## Crystals that contain iron: density of states near the Fermi level and degree of spin polarisation near the Fermi level

For this part of the report we calculated the density of states near the Fermi level and degree of spin polarisation near the Fermi level of 9 crystals that contain iron using PW91 in FLEUR MaX-R8.1, and the results are collected in the table. All crystal structures come from an earlier relaxation with PBEsol.

| crystal | DOS within 0.2 eV of the Fermi level (states/eV per atom) | degree of spin polarisation (%) |
|---|---|---|
| Fe3CoB4 (Pm) | 0.692 | 73.7 |
| Fe3Ge (Cu3Au type) | 0.709 | 61.8 |
| FeNi3 (Cu3Au type) | 0.748 | 58.7 |
| MnFe2CoNi4 (Pmmm) | 0.806 | 41.1 |
| Fe6CoPt (P4/mmm) | 0.635 | 35.9 |
| Fe3Ge (P6_3/mmc) | 0.657 | 25.2 |
| BaFeO3 (cubic perovskite) | 0.230 | 23.4 |
| FeNi3B4 (Cm) | 0.372 | 22.1 |
| Fe3Si (Pm-3n) | 0.816 | 0.7 |

Fe3Si comes out with the highest density of states near the Fermi level in the table, 0.816 states/eV per atom, while BaFeO3 has the lowest, 0.230 states/eV per atom. In this table we could not see any clear relation between the density of states near the Fermi level and the degree of spin polarisation near the Fermi level. Although MnFe2CoNi4 and Fe3Si are very close in density of states near the Fermi level, at 0.806 states/eV per atom and 0.816 states/eV per atom, their degrees of spin polarisation near the Fermi level of 41.1 % and 0.7 % are far apart.